# Table of work function and surface energy for films that contain bismuth

Listed below are 13 films that contain bismuth and their work function and surface energy, each computed in CP2K with PBE.

```
crystal,crystal structure,film,work function (eV),surface energy (J/m²)
KBiO3(11-20),R-3c,9.1 Å,6.342,0.70
BiSbTe3(100),Immm,6.8 Å,4.605,0.19
RhBi(10-10),NiAs type,10.9 Å,4.351,0.75
TlBiS2(11-20),R-3m,6.2 Å,4.334,0.52
CuAuSnBi(11-20),P3m1,4.4 Å,4.307,0.47
YBi(001),rock salt,19.0 Å,4.274,0.48
PtBi2(001),Pa-3,10.3 Å,4.202,0.52
ZnBi(001),Pbca,12.7 Å,4.068,0.14
HfPdBi(110),I4mm,14.3 Å,3.991,0.99
Li3YBi2(10-10),P-3m1,4.0 Å,3.460,0.80
Ca2Bi(100),I4/mmm,12.1 Å,2.913,0.60
La2BiO2(100),I4/mmm,8.2 Å,2.783,0.78
K5Ca2Bi3(100),I4/mmm,8.5 Å,2.526,0.32
```

For the crystals listed here, the work function and the surface energy appear to be unrelated. ZnBi(001) and HfPdBi(110) have nearly the same work function (4.068 eV and 3.991 eV) but clearly different surface energies (0.14 J/m² and 0.99 J/m²). The smallest work function was calculated for K5Ca2Bi3(100), 2.526 eV, whereas KBiO3(11-20) reaches the largest work function in the set, 6.342 eV.